The following table holds calculated formation energy, Poisson's ratio and transverse speed of sound for 8 crystals that contain tin. MACE 0.3.16 was used with MACE-MPA-0 for all of them.

| crystal | structure | formation energy (eV/atom) | Poisson's ratio | transverse speed of sound (km/s) |
|---|---|---|---|---|
| InCuSnBi | P3m1 | 0.0612 | 0.37 | 1.1 |
| Ni3Cu3Sn2 | Pmm2 | -0.0896 | 0.34 | 2.3 |
| Hf4Si2GeSnO16 | P-4m2 | -2.9854 | 0.34 | 3.2 |
| Mg3Al2SnO8 | Cm | -2.7233 | 0.31 | 4.2 |
| Mg3Hf4SnO12 | Im-3 | -3.1136 | 0.28 | 3.5 |
| SiGeSn2O8 | Immm | -1.9653 | 0.26 | 4.3 |
| CaLi4HgSn2 | R-3m | -0.4211 | 0.23 | 1.9 |
| Li2LaSn | Heusler | -0.4859 | 0.22 | 2.6 |

Crystals with a higher formation energy mostly have a lower transverse speed of sound. An exception is SiGeSn2O8. Its formation energy of -1.9653 eV/atom is higher than the -2.9854 eV/atom of Hf4Si2GeSnO16. Its transverse speed of sound of 4.3 km/s is higher than the 3.2 km/s of Hf4Si2GeSnO16. Group the crystals by whether they contain oxygen. There are 4 that do, with a mean formation energy of -2.6969 eV/atom. The others have a mean formation energy of -0.2339 eV/atom.